For 16 crystals of four elements, the table shows the density, formation energy and mean nearest-neighbour distance. These were obtained from PET-OMat-S calculations in UPET.

| crystal | density (g/cm³) | formation energy (eV/atom) | mean nearest-neighbour distance (Å) |
|---|---|---|---|
| Al5GaInAs7 (Cm) | 4.11 | -0.42 | 2.49 |
| ZrHfTi6Si8 (Cmmm) | 5.23 | -0.51 | 2.63 |
| La4MnFe3Si4 (P-4m2) | 6.02 | -0.56 | 2.58 |
| InBAsP (Pmn2_1) | 4.98 | 0.01 | 2.14 |
| Ti2Al9Ni2Cu2 (P3m1) | 4.12 | -0.28 | 2.50 |
| ScTaP2Cl2 (R-3m) | 5.24 | -0.54 | 2.56 |
| Al2In4Sb3As3 (P3m1) | 4.94 | -0.18 | 2.66 |
| VAlHN2 (P-6m2) | 3.95 | -0.43 | 1.83 |
| Cu4SiGeS6 (P1) | 4.14 | -0.39 | 2.22 |
| CdSnSeS (R3m) | 5.80 | -0.45 | 2.84 |
| TiNiCuW (F-43m) | 10.66 | 0.15 | 2.62 |
| Fe5Co2PdPt2 (P4/mmm) | 11.45 | -0.11 | 2.57 |
| AlGaCu2Te4 (Pc) | 5.43 | -0.31 | 2.61 |
| Cr2W2PN3 (P3m1) | 11.02 | -0.33 | 2.14 |
| Co2Pt2SiSn3 (Pm) | 10.45 | -0.33 | 2.52 |
| HfRuMoN3 (I4mm) | 10.69 | -0.48 | 2.09 |

The mean nearest-neighbour distance ranges from 1.83 Å for VAlHN2 to 2.84 Å for CdSnSeS. The mean nearest-neighbour distance does not follow the density in any clear way in this table. The density is almost equal for TiNiCuW (10.66 g/cm³) and HfRuMoN3 (10.69 g/cm³). The mean nearest-neighbour distance, however, is 2.62 Å for TiNiCuW and 2.09 Å for HfRuMoN3.